We calculated the maximum zone-centre phonon frequency without LO shift, Fermi velocity, volume per atom and density for 9 crystals of two elements with r2SCAN in the unnamed plane-wave code, and the results are listed below.

```
crystal     structure  max. phonon at Γ, no LO shift (cm⁻¹)  mean Fermi velocity (×10⁵ m/s)  volume per atom (Å³)  density (g/cm³)
Al2Mo          P4/mmm                                   380                           4.428                  19.0             4.38
Ti2N        CdI2 type                                   571                           2.258                  12.3             4.92
VS          NiAs type                                   400                           3.566                  13.2             5.21
AlIn             R-3m                                   204                          14.420                  21.3             5.52
LiCu2       CdI2 type                                   396                           9.883                  11.9             6.22
ScGa3      Cu3Au type                                   256                           7.111                  16.9             6.24
CoB         CsCl type                                   362                           2.944                   7.4             7.79
Al2Pt    antifluorite                                   297                          10.416                  17.1             8.05
Zr3Hf      Cu3Au type                                   171                           4.497                  23.1             8.14
```

As a general tendency, the volume per atom is smaller where the maximum zone-centre phonon frequency without LO shift is higher. VS and CoB go against this. With 400 cm⁻¹, VS has the higher maximum zone-centre phonon frequency without LO shift (for CoB it is 362 cm⁻¹), but the volume per atom of VS, 13.2 Å³, is larger than that of CoB, 7.4 Å³. We find the same kind of exception for Al2Mo and ScGa3. With 380 cm⁻¹, Al2Mo has the higher maximum zone-centre phonon frequency without LO shift, while ScGa3 has 256 cm⁻¹. The volume per atom of Al2Mo, however, is larger: 19.0 Å³ against 16.9 Å³ for ScGa3. The highest maximum zone-centre phonon frequency without LO shift belongs to Ti2N (571 cm⁻¹), and the lowest to Zr3Hf (171 cm⁻¹).